**Crystals with the Heusler structure that contain gold, calculated lattice parameter a and minimum optical phonon frequency**

This table holds calculated lattice parameter a and minimum optical phonon frequency for 14 crystals with the Heusler structure that contain gold. The method was PET-OMat-S, and the program was UPET 0.3.1.

```
crystal  a (Å)  min. optical phonon at Γ (cm⁻¹)
YTlAu2    7.10                            56.92
Cd2AgAu   6.78                            71.86
MnAu2Sn   6.71                            74.00
Au2PdSn   6.69                            82.23
CuAu2Sn   6.63                            70.98
AgAuPd2   6.43                           114.80
CuAgAu2   6.42                            84.15
Cu2AuSn   6.38                            92.88
MnAlAu2   6.38                            80.54
Al2AuPd   6.27                            80.19
Ni2AuSn   6.19                           127.68
GaCu2Au   6.12                           115.25
AlCu2Au   6.08                           145.31
Al2CoAu   6.08                            98.80
```

Split the table by whether the crystals contain aluminium. The 4 that do have a mean lattice parameter a of 6.20 Å. The others have 6.54 Å. In most cases, where the minimum optical phonon frequency is higher, the lattice parameter a is smaller. Not all pairs follow the trend. AgAuPd2 has a higher minimum optical phonon frequency than Al2AuPd (114.80 cm⁻¹ vs. 80.19 cm⁻¹). Its lattice parameter a is larger, though: 6.43 Å vs. 6.27 Å.